The numbers below are calculated, not measured. They give band gap, effective hole mass and mean nearest-neighbour distance for 11 crystals that contain germanium, from r2SCAN runs in VASP.

| crystal | band gap (eV) | hole mass (mₑ) | mean nearest-neighbour distance (Å) |
|---|---|---|---|
| Si5GeN8 (Cc) | 4.85 | 1.412 | 1.7343 |
| LuNbSiGeO8 (I-4m2) | 3.34 | 4.541 | 1.7589 |
| ZrHf2GeO8 (Cmmm) | 3.04 | 2.022 | 1.9839 |
| ZrHfGeO6 (P3m1) | 2.71 | 1.038 | 2.0871 |
| LuGe3H3O6 (R3m) | 2.38 | 3.244 | 1.4101 |
| HfGe4SnO8 (P2/m) | 1.87 | 1.316 | 1.9886 |
| ZrGeO4 (Pmmm) | 1.63 | 2.073 | 1.9679 |
| GeP2H5CI3 (Amm2) | 1.07 | 0.815 | 1.7841 |
| Mg2Ge2SbAs3 (C2) | 0.92 | 0.167 | 2.5069 |
| Si7Ge (P-4m2) | 0.73 | 0.207 | 2.3619 |
| TiCu4GeS6 (Cm) | 0.30 | 0.895 | 2.2556 |

There is a rough inverse trend. A larger mean nearest-neighbour distance mostly comes with a smaller effective hole mass. GeP2H5CI3 and HfGe4SnO8 are a counterexample. With 1.9886 Å against 1.7841 Å, HfGe4SnO8 has the larger mean nearest-neighbour distance. But its effective hole mass is larger: 1.316 mₑ, against 0.815 mₑ for GeP2H5CI3.

LuNbSiGeO8 has the largest effective hole mass, at 4.541 mₑ. Mg2Ge2SbAs3 has the smallest, at 0.167 mₑ. Si5GeN8 and LuNbSiGeO8 are close in mean nearest-neighbour distance (1.7343 Å, 1.7589 Å) but not in effective hole mass (1.412 mₑ, 4.541 mₑ). The 6 crystals that contain oxygen have a mean effective hole mass of 2.372 mₑ. The others average 0.699 mₑ.